The table below lists the mean nearest-neighbour distance and surface energy of 13 films with (110) faces, calculated with SevenNet-0 in SevenNet 0.13.0.

| crystal | crystal structure | film | mean nearest-neighbour distance (Å) | surface energy (J/m²) |
|---|---|---|---|---|
| YMg(110) | CsCl type | 16.1 Å | 3.265 | 0.628 |
| YIr(110) | CsCl type | 14.3 Å | 2.924 | 1.091 |
| In2CuAu3(110) | P4mm | 7.5 Å | 2.797 | 0.356 |
| InAs(110) | zinc blende | 10.8 Å | 2.664 | 0.395 |
| SrSi2(110) | I4_1/amd | 6.3 Å | 2.603 | 0.485 |
| TiSiGe(110) | F222 | 8.4 Å | 2.564 | 1.319 |
| YVRu2(110) | P4/mmm | 6.5 Å | 2.551 | 1.291 |
| RuSi(110) | CsCl type | 12.4 Å | 2.468 | 0.651 |
| AlAs(110) | zinc blende | 8.0 Å | 2.442 | 0.583 |
| CrSi2(110) | I4/mmm | 10.9 Å | 2.437 | 1.623 |
| HfCoIrSi2(110) | Cmme | 7.1 Å | 2.360 | 1.653 |
| Fe3Co2Pt(110) | P4/mmm | 3.9 Å | 2.346 | 1.783 |
| ZrN(110) | rock salt | 9.8 Å | 2.210 | 2.065 |

Of the crystals listed, YMg(110) has the largest mean nearest-neighbour distance, at 3.265 Å, while ZrN(110) has the smallest, at 2.210 Å. There is a general tendency for the surface energy to be lower in crystals whose mean nearest-neighbour distance is larger, with some departures. An exception is YMg(110): its mean nearest-neighbour distance (3.265 Å) is larger than that of InAs(110) (2.664 Å), yet its surface energy (0.628 J/m²) is higher than that of InAs(110) (0.395 J/m²). YIr(110) and SrSi2(110) form a further exception: YIr(110) has the larger mean nearest-neighbour distance (2.924 Å against 2.603 Å), yet its surface energy of 1.091 J/m² is higher than the 0.485 J/m² of SrSi2(110). SrSi2(110) and TiSiGe(110) have nearly the same mean nearest-neighbour distance (2.603 Å and 2.564 Å), but clearly different surface energies (0.485 J/m² and 1.319 J/m²).